# Crystals that contain aluminium and their mean nearest-neighbour distance, minimum optical phonon frequency and density

The calculations cover 11 crystals that contain aluminium. They were run with LDA in SIESTA. The table collects the resulting mean nearest-neighbour distance, minimum optical phonon frequency and density.

```
crystal,structure,mean nearest-neighbour distance (Å),min. optical phonon at Γ (cm⁻¹),density (g/cm³)
YAlO3,R-3c,1.9401,29.29,5.557
AlGaPN,P3m1,2.0253,110.40,3.868
AlGaPN,Pmm2,2.0540,152.99,3.958
Al3Co2,P-3m1,2.3804,207.68,5.089
Al2Co,antifluorite,2.4070,287.09,4.365
GaAlAs2,P-4m2,2.4456,84.17,4.539
Al3Pt2,P-3m1,2.5064,111.86,9.969
AlGaSe3,R-3,2.5065,65.31,5.385
TaAlRu2,Heusler,2.6349,174.06,12.089
AlTlSb2,P-4m2,2.7171,35.62,6.121
AlAg,Fd-3m,2.7641,122.20,6.887
```

Crystals with a larger mean nearest-neighbour distance mostly have a higher density as well. This is a tendency, not a strict rule. Al2Co and YAlO3 do not fit the tendency. Al2Co has a larger mean nearest-neighbour distance (2.4070 Å, against 1.9401 Å for YAlO3). Its density is lower all the same (4.365 g/cm³, against 5.557 g/cm³).